## Density, volume per atom, band gap and density of states near the Fermi level for a set of crystals that contain nitrogen

The values of density, volume per atom, band gap and density of states near the Fermi level below were calculated, not measured. They cover 10 crystals that contain nitrogen and were obtained with r2SCAN+rVV10 in VASP. Calculations of this kind do not show whether all of these crystals can be made. Some exist only on paper.

```
crystal	structure	density (g/cm³)	volume per atom (Å³)	band gap (eV)	DOS within 0.2 eV of the Fermi level (states/eV per atom)
VN	NiAs type	6.3	8.6	0.000	0.5
Ga2PN	P-3m1	5.9	12.9	0.000	0.3
InN	WC type	8.2	13.0	0.000	0.1
ZnAgN	half-Heusler	7.8	13.2	0.000	0.2
GaBAsN	P3m1	5.0	14.1	0.000	0.2
Mo3N2	R3m	9.4	11.2	0.000	0.5
Ca3GeN	Pm-3m	3.1	21.9	0.000	0.7
In2B2AsN3	Pmm2	5.8	13.3	0.000	0.2
Ta2W3CN4	P3m1	15.6	10.4	0.000	0.4
ScBN2	Cmm2	2.6	13.4	0.000	0.2
```

For the density, ScBN2 marks the low end of the table and Ta2W3CN4 the high end. Sorting by the volume per atom roughly sorts the crystals by the density in reverse. The tendency does not hold for InN and VN. InN has a larger volume per atom (13.0 Å³ vs. 8.6 Å³). Its density is nonetheless higher (8.2 g/cm³ vs. 6.3 g/cm³). The higher density of InN compared with VN comes from atomic mass. The mean atomic mass is 64.4 u for InN and 32.5 u for VN. This more than makes up for the larger volume per atom of InN. ZnAgN and Ga2PN form one more exception. ZnAgN has the larger volume per atom of the two, 13.2 Å³ against 12.9 Å³. Its density is higher all the same, 7.8 g/cm³ against 5.9 g/cm³. Density equals mean atomic mass divided by volume per atom. For ZnAgN the mean atomic mass is 62.4 u. For Ga2PN it is 46.1 u. This difference makes ZnAgN denser than Ga2PN, even with its larger volume per atom. For the 3 crystals that contain boron, the mean density is 4.5 g/cm³. For the rest it is 8.0 g/cm³.